The following table collects the band gap, density and volume per atom for 10 crystals that contain hydrogen. Every entry comes from a calculation with r2SCAN in GPAW.

| crystal | structure | band gap (eV) | density (g/cm³) | volume per atom (Å³) |
|---|---|---|---|---|
| BeH2 | rutile | 3.95 | 1.1 | 5.66 |
| MgH2 | rutile | 4.38 | 1.4 | 10.06 |
| K2PH4N | Pm | 2.60 | 1.5 | 18.07 |
| K3NaH4 | Pm-3m | 2.68 | 1.5 | 20.38 |
| CaH2 | rutile | 3.32 | 1.5 | 15.65 |
| BaH2 | rutile | 2.24 | 3.1 | 25.20 |
| Na2PtH6 | Fm-3m | 3.94 | 4.3 | 10.56 |
| Ca2HgH6 | I4/mmm | 0.00 | 4.6 | 11.43 |
| CoHSe2 | Cmcm | 0.00 | 5.5 | 16.49 |
| Li3AgPd2H4 | Amm2 | 0.00 | 5.5 | 10.38 |

In the sequence BeH2 3.95 eV, MgH2 4.38 eV, CaH2 3.32 eV, only one element is replaced by the next one down its group, but the band gap changes direction along the way. As a rule, a higher density tends to come with a smaller band gap in this table, though not in every case. Compare Na2PtH6 and K2PH4N. Na2PtH6 has the higher density, 4.3 g/cm³ against 1.5 g/cm³. But its band gap, 3.94 eV, is larger than the 2.60 eV of K2PH4N.